**Substitution energy, maximum atomic spin moment and maximum gap near the Fermi level of gallium-doped crystals**

This section looks at 9 gallium-doped crystals. For each of them, the substitution energy, maximum atomic spin moment and maximum gap near the Fermi level were calculated with r2SCAN, using VASP 6.6.1.

```
crystal     crystal structure                      defect  substitution energy (eV)  max. spin moment of an atom (μB)  max. gap near the Fermi level (eV)
NiMoO4                   P2/c  Ga-doped, cell of 24 atoms                     -1.26                              1.58                               1.233
Cr2CoO4                spinel  Ga-doped, cell of 28 atoms                     -0.07                              2.94                               0.926
Ge2SnO6                  C2/c  Ga-doped, cell of 36 atoms                      1.87                              0.25                               3.152
TiSnS4                    I-4  Ga-doped, cell of 30 atoms                      3.03                              0.11                               1.358
Si3Ge2SnN8                 C2  Ga-doped, cell of 28 atoms                      3.16                              0.47                               2.045
ZrSiO4                 I4_1/a  Ga-doped, cell of 60 atoms                      5.08                              0.07                               4.671
MgSiO3                    R-3  Ga-doped, cell of 40 atoms                      5.22                              0.10                               6.411
Mg2SiO4                 P-3m1  Ga-doped, cell of 42 atoms                      5.92                              0.19                               5.241
Si3GeO8                    C2  Ga-doped, cell of 48 atoms                      6.28                              0.18                               5.201
```

There is a general tendency for the substitution energy and the maximum gap near the Fermi level to rise together, so a higher substitution energy usually comes with a larger maximum gap near the Fermi level. An exception is Ga-doped Si3GeO8: its substitution energy is higher than that of Ga-doped MgSiO3 (6.28 eV against 5.22 eV), yet its maximum gap near the Fermi level is smaller (5.201 eV against 6.411 eV).

Among these crystals, the substitution energy is highest for Ga-doped Si3GeO8 (6.28 eV) and lowest for Ga-doped NiMoO4 (-1.26 eV). The mean substitution energy is 5.13 eV for the 5 crystals that contain silicon and 0.89 eV for the others.